The table lists mean nearest-neighbour distance, density and formation energy for 9 crystals that contain titanium, calculated with r2SCAN in VASP 6.6.1. Mean atomic masses are taken from the formulas, not from the calculations.

```
crystal                mean nearest-neighbour distance (Å)  density (g/cm³)  formation energy (eV/atom)  mean atomic mass (u)
MgTi3 (Cu3Au type)                                    2.94             3.88                        0.17                 41.98
HfTi7Si8 (Pm)                                         2.49             5.09                       -0.80                 46.14
TiCoSi (half-Heusler)                                 2.40             5.27                       -0.54                 44.96
ZrTi3N4 (C2/m)                                        2.11             5.91                       -1.94                 36.36
TiInN2 (P4/nmm)                                       2.12             7.04                       -0.80                 47.68
HfTiTa2Si8 (Cm)                                       2.51             7.49                       -0.39                 67.74
Ti2WSi2Ge4 (C2)                                       2.59             7.77                       -0.28                 69.58
Zr2TiPb3O9 (Pm)                                       2.05             7.83                       -2.69                 66.39
Hf3Ti2TaN6 (C2/m)                                     2.19            11.50                       -1.81                 74.68
```

The mean nearest-neighbour distance and the formation energy largely follow each other: a larger mean nearest-neighbour distance usually comes with a higher formation energy. HfTi7Si8 departs from this. Its mean nearest-neighbour distance is larger than that of TiCoSi (2.49 Å against 2.40 Å), yet its formation energy is lower (-0.80 eV/atom against -0.54 eV/atom). MgTi3 has the largest mean nearest-neighbour distance in the table, 2.94 Å. The smallest mean nearest-neighbour distance, 2.05 Å, belongs to Zr2TiPb3O9.